The table below lists the minimum optical phonon frequency and refractive index of 7 crystals of space group Cc. All values were calculated with PBEsol using the unnamed plane-wave code.

```
crystal   min. optical phonon at Γ (cm⁻¹)  long-wavelength refractive index
TiGeN2O                               129                              2.22
Ga2S3                                  68                              2.51
Ca2MgS3                                48                              1.97
In2S3                                  47                              2.51
Ga2TeSeS                               43                              2.67
Ca2MgSe3                               32                              2.06
Ca2MgTe3                               23                              2.17
```

Of all the crystals listed, TiGeN2O has the highest minimum optical phonon frequency, at 129 cm⁻¹. The lowest minimum optical phonon frequency belongs to Ca2MgTe3, at 23 cm⁻¹. The minimum optical phonon frequency and the refractive index seem to vary independently of each other in this table. On average, the minimum optical phonon frequency is 34 cm⁻¹ for the 3 crystals that contain calcium and 72 cm⁻¹ for the rest. A clear trend appears in Ca2MgS3 48 cm⁻¹, Ca2MgSe3 32 cm⁻¹, Ca2MgTe3 23 cm⁻¹, where only one element changes down a group: the minimum optical phonon frequency decreases from each crystal to the next.